# Point defects in crystals that contain silicon: defect formation energy and maximum shift of a host atom

In this exercise we examine 14 point defects in crystals that contain silicon. The table reports their defect formation energy and maximum shift of a host atom, each calculated with PBE as implemented in VASP.

| crystal | crystal structure | defect | defect formation energy (eV) | max. shift of a host atom (Å) |
|---|---|---|---|---|
| CoNiSi4 | R-3m | Ni-on-Co antisite, cell of 24 atoms | 0.5 | 0.028 |
| CrSiTe3 | – | Si-on-Cr antisite, sheet, cell of 30 atoms | 0.9 | 0.058 |
| Si3Sn | Pmma | Sn vacancy, cell of 31 atoms | 1.0 | 0.525 |
| Zn3Ni2Si | Fd-3m | Zn vacancy, cell of 23 atoms | 1.2 | 0.097 |
| ScNi2Si2 | I4/mmm | Ni vacancy, cell of 24 atoms | 1.5 | 0.210 |
| ZnIr2Si2 | P-3m1 | Ir vacancy, cell of 29 atoms | 1.6 | 0.657 |
| W2MoSi4Ge2 | Cm | Si vacancy (next to 5 Ge and 5 W), cell of 26 atoms | 1.9 | 0.188 |
| Ti3IrSi4 | Pmc2_1 | Ti vacancy (site 3 of 3), cell of 31 atoms | 2.0 | 0.193 |
| TaInSi2O8 | I-4m2 | O interstitial, cell of 37 atoms | 2.5 | 0.476 |
| SiC | R3m | H interstitial, cell of 41 atoms | 3.1 | 0.138 |
| Si4GeC3 | I-42m | C-on-Si antisite, cell of 32 atoms | 3.2 | 0.237 |
| Si7Ge3 | R3m | Si vacancy (site 1 of 7), cell of 29 atoms | 3.4 | 0.402 |
| Zr2SiGeO8 | Cmm2 | O vacancy (site 2 of 4), cell of 23 atoms | 3.5 | 0.383 |
| Cr3Si | Pm-3n | Si vacancy, cell of 31 atoms | 3.9 | 0.054 |

The highest defect formation energy in the table belongs to the Si vacancy in Cr3Si (3.9 eV), the lowest to the Ni-on-Co antisite in CoNiSi4 (0.5 eV). In this table, the maximum shift of a host atom and the defect formation energy show no clear relation to each other. Averaged over the 3 crystals that contain nickel, the defect formation energy is 1.1 eV. For the remaining crystals the mean is 2.5 eV. The energies quoted are those of neutral defects, for atoms exchanged with the pure elements.